**Table of lattice parameter a, Debye temperature and Poisson's ratio for crystals of the Cu3Au type**

This table gives calculated lattice parameter a, Debye temperature and Poisson's ratio for 11 crystals of the Cu3Au type. The method is EAM, and the calculations were done in LAMMPS 22 Jul 2025. The mean atomic mass is given for reference. It is derived from the formula, not computed.

| crystal | a (Å) | mean atomic mass (u) | elastic Debye temperature (K) | Poisson's ratio |
|---|---|---|---|---|
| AlPd3 | 3.93 | 87 | 290 | 0.371 |
| AuPd3 | 3.94 | 129 | 233 | 0.394 |
| TiPt3 | 3.96 | 158 | 226 | 0.399 |
| FeAg3 | 4.00 | 95 | 289 | 0.342 |
| FeCo3 | 3.56 | 58 | 362 | 0.358 |
| AlNi3 | 3.53 | 51 | 457 | 0.329 |
| Ag3Au | 4.07 | 130 | 214 | 0.362 |
| AlPb3 | 4.78 | 162 | 131 | 0.384 |
| AlAu3 | 4.08 | 154 | 173 | 0.409 |
| CoPd3 | 3.82 | 95 | 328 | 0.361 |
| Fe3Pd | 3.70 | 68 | 325 | 0.352 |

The Poisson's ratio ranges from 0.329 for AlNi3 to 0.409 for AlAu3. The Poisson's ratio mostly follows the mean atomic mass. A higher mean atomic mass usually comes with a higher Poisson's ratio. FeAg3 and FeCo3 go against this. Although FeAg3 has the higher mean atomic mass of the two (95 u and 58 u), its Poisson's ratio of 0.342 is lower than the 0.358 of FeCo3. Taken as a group, the 3 crystals that contain gold have a mean Poisson's ratio of 0.388. The remaining crystals have a mean of 0.362.